Using CP2K at the PBE level, we obtain the gap between filled and empty levels and maximum atomic spin moment for 16 point defects in crystals that contain oxygen. The table below summarizes them.

| crystal | crystal structure | defect | gap between filled and empty levels (eV) | max. spin moment of an atom (μB) |
|---|---|---|---|---|
| Si3GeO8 | P2/m | N-doped, cell of 48 atoms | 1.1 | 0.88 |
| TaNbB2O8 | I-4m2 | Ta-on-B antisite (site 2 of 2), cell of 48 atoms | 0.0 | 0.70 |
| TiSiO4 | Cmmm | Si vacancy, cell of 23 atoms | 0.0 | 1.06 |
| Na2FeO4 | Cmcm | Na vacancy (6-fold site), cell of 27 atoms | 0.0 | 1.18 |
| NaNbO3 | R3c | N-doped, cell of 30 atoms | 0.0 | 0.79 |
| ZrO2 | P4_2/nmc | Bi-doped, cell of 24 atoms | 0.3 | 0.18 |
| Ti2N2O | Cmc2_1 | N vacancy, cell of 29 atoms | 0.1 | 0.24 |
| ZnO | I4/mmm | 25% Fe, −0.8% biaxial strain in the (001) plane | 0.0 | 3.81 |
| Na3BrO | Pm-3m | S-doped, cell of 40 atoms | 0.0 | 0.22 |
| Al2O3 | R3m | 4.76% N, −2% biaxial strain in the (0001) plane | 1.3 | 0.86 |
| SrZrO3 | cubic perovskite | 16.7% N | 0.0 | 0.85 |
| NaCuO2 | C2/m | 8.33% F | 0.1 | 0.39 |
| Mg2NbAlO6 | R3 | Cu-doped, cell of 40 atoms | 0.0 | 0.62 |
| TiMn2SnO6 | R3 | In-doped, cell of 40 atoms | 0.0 | 4.76 |
| AlGaO3 | R32 | 4.17% N | 1.0 | 0.83 |
| HfTiO4 | Pmma | 6.25% N | 0.5 | 0.89 |

Among these crystals, In-doped TiMn2SnO6 has the largest maximum atomic spin moment, 4.76 μB, and Bi-doped ZrO2 the smallest, 0.18 μB. Knowing the gap between filled and empty levels of a crystal in this table tells little about its maximum atomic spin moment.